**Crystals that contain silicon: density and elastic constant C11**

The table below gives the density and elastic constant C11 of 15 crystals that contain silicon, calculated with MACE-MPA-0 in MACE 0.3.16.

```
crystal      structure  density (g/cm³)  C11 (GPa)
W2Si3Ge         I4_1md             10.4     557.90
Si4SnC5            R3m              4.2     372.71
InFe2Co4Si        R-3m              8.3     343.05
Al2SiSnO6           R3              4.8     333.22
Ta3Ir3SiGe2        P-6             15.5     320.02
Cu2SiGeO6           R3              5.5     312.01
NiSi             P2_13              6.4     271.41
Pt6SiGe2           P-6             16.0     220.15
TiNiSi          P4/nmm              5.6     204.79
HgSiN2            P3m1              8.5     194.86
ScAgSi           P-62m              5.6     172.03
Si11C             P3m1              2.4     155.16
Pt4SiGe3            R3             13.3     137.89
Ni2RuSi        Heusler              8.6     121.21
Si9Sn5             R3m              3.9     112.96
```

The density ranges from 2.4 g/cm³ for Si11C to 16.0 g/cm³ for Pt6SiGe2. In this table, the density and the elastic constant C11 show no clear relation to each other. The 5 crystals that contain germanium have a mean density of 12.1 g/cm³, while the others have a mean of 5.8 g/cm³.